# Calculated density and mean nearest-neighbour distance for crystals of four elements

The table lists the density and mean nearest-neighbour distance of 10 crystals of four elements, calculated with PBE in CP2K. Unlike the other columns, the mean atomic mass follows directly from the formula.

| crystal | structure | density (g/cm³) | mean atomic mass (u) | mean nearest-neighbour distance (Å) |
|---|---|---|---|---|
| AlIn5P2N4 | Cm | 5.5 | 59.92 | 2.179 |
| CoNi2RuSi8 | Cm | 5.1 | 41.84 | 2.339 |
| Ca2ZrTiO6 | I4/m | 4.2 | 31.52 | 2.084 |
| NiPd2RuGe4 | Pm | 8.8 | 82.89 | 2.473 |
| YInSi2O7 | C2 | 4.4 | 33.81 | 1.748 |
| Pt2Ir2WMo3 | Pmm2 | 17.0 | 155.79 | 2.748 |
| Hf2TiPb3O9 | P4/mmm | 9.4 | 78.03 | 2.187 |
| Ga3In2As3N2 | Imm2 | 5.6 | 69.16 | 2.328 |
| Al2Ga6As7P | Cm | 4.5 | 64.23 | 2.463 |
| YSc2AlO6 | R3 | 4.4 | 30.18 | 2.006 |

The largest mean nearest-neighbour distance is found for Pt2Ir2WMo3 and the smallest for YInSi2O7, with 2.748 Å and 1.748 Å. In most cases, a crystal with a higher mean atomic mass also has a larger mean nearest-neighbour distance. One exception is Hf2TiPb3O9. It has a higher mean atomic mass than CoNi2RuSi8, 78.03 u against 41.84 u, but a smaller mean nearest-neighbour distance, 2.187 Å against 2.339 Å.

Volumes from PBE are usually slightly larger than measured ones, which makes the densities slightly too low.